Worked example with crystals of space group Cm and their volume per atom, formation energy and density

For this exercise we took 16 crystals of space group Cm and calculated their volume per atom, formation energy and density with SevenNet-0, using SevenNet. The results are in the table. We did not calculate the mean atomic mass. It came straight from the formula of each crystal.

```
crystal	volume per atom (Å³)	formation energy (eV/atom)	mean atomic mass (u)	density (g/cm³)
GeSn4Pb7	39.94	0.1957	166.5	6.92
AlIn5Sb6	35.44	-0.1243	111.0	5.20
Sn2Sb2Se5	29.76	-0.3230	97.3	5.43
SiSnPbC	23.41	0.5056	91.5	6.49
In4AsP3	27.03	-0.2181	78.4	4.82
Ga3As2P	22.69	-0.3748	65.0	4.76
YScIn2N4	13.13	-0.8008	52.4	6.63
AlWB3	10.29	-0.2294	48.7	7.85
HfNb2GeO8	15.03	-2.5231	47.1	5.20
Ni8Si7Ge	12.37	-0.4843	46.2	6.20
Y2HfSiO7	14.88	-3.3851	45.1	5.04
AlGa3P4	20.87	-0.4827	45.0	3.58
Al3GaAsP3	21.52	-0.5567	39.8	3.07
Mg2SiGeSn2O10	11.94	-2.0393	34.2	4.75
GaAlN2	11.16	-0.9917	31.2	4.64
Sc2Al3BN6	10.79	-1.2901	22.1	3.41
```

Looking down the volume per atom column, we found the largest value for GeSn4Pb7 (39.94 Å³) and the smallest for AlWB3 (10.29 Å³). The volume per atom and the mean atomic mass tended to move together. Crystals whose volume per atom was larger mostly had a mean atomic mass that was higher. The trend breaks for Al3GaAsP3 and AlWB3. Although the volume per atom of Al3GaAsP3 is larger (21.52 Å³, compared with 10.29 Å³ for AlWB3), the mean atomic mass of Al3GaAsP3 is lower (39.8 u, compared with 48.7 u). We found a further exception when we compared AlGa3P4 with YScIn2N4. The volume per atom of AlGa3P4 was larger, at 20.87 Å³ against 13.13 Å³, while its mean atomic mass was lower, at 45.0 u against 52.4 u. The 3 crystals that contain nitrogen had a mean volume per atom of 11.69 Å³. For the other crystals the mean was 21.94 Å³.